A table of effective electron mass and band gap for crystals of space group R3m that contain selenium

For 7 crystals of space group R3m that contain selenium, we calculate the effective electron mass and band gap with LDA, running the calculations in FLEUR, and collect the results in the table below. The structures come from an earlier relaxation with PBE+D3(BJ). One column, the mean atomic mass, stands apart: the formula determines it, not the calculations.

\begin{tabular}{lrrr}
\hline
crystal & electron mass (mₑ) & mean atomic mass (u) & band gap (eV) \\
\hline
MoSe2 & 0.54 & 84.6 & 0.69 \\
Mo2TeSeS2 & 0.53 & 77.1 & 0.36 \\
InSbSe3 & 0.22 & 94.7 & 0.31 \\
BiSbSe2S & 0.34 & 104.1 & 0.34 \\
Al2SeS & 0.44 & 41.2 & 1.16 \\
Bi2TeSeO & 0.20 & 128.1 & 0.68 \\
Sc2Te2Se & 0.46 & 84.8 & 0.34 \\
\hline
\end{tabular}

The effective electron mass ranges from 0.20 mₑ for Bi2TeSeO up to 0.54 mₑ for MoSe2. Sort the crystals by mean atomic mass, and their effective electron masses mostly run the other way. With a mean atomic mass of 84.6 u, MoSe2 outranks Al2SeS at 41.2 u. Its effective electron mass, however, comes out larger: 0.54 mₑ for MoSe2 against 0.44 mₑ for Al2SeS.